# Table: volume per atom and density of crystals with the fcc structure

Below are the volume per atom and density of 15 crystals with the fcc structure. None of these values is measured: each was calculated with MEAM, using LAMMPS.

```
crystal  volume per atom (Å³)  density (g/cm³)
Y                        33.5              4.4
Pb                       30.3             11.3
Zr                       23.3              6.5
Nb                       18.1              8.5
Ag                       16.9             10.6
Al                       16.5              2.7
W                        16.1             18.9
Mo                       15.7             10.1
Pt                       15.0             21.6
Ir                       14.2             22.5
Rh                       13.7             12.5
Cu                       11.8              8.9
Fe                       11.8              7.9
Co                       11.1              8.8
Ni                       10.9              8.9
```

Ir has the highest density in the table, at 22.5 g/cm³, whereas the lowest density belongs to Al, at 2.7 g/cm³. The volume per atom and the density do not appear to be related in any clear way for these crystals. Density equals mean atomic mass over volume per atom. If the mass is given in u and the volume in Å³, the factor 1.6605 converts the result to g/cm³.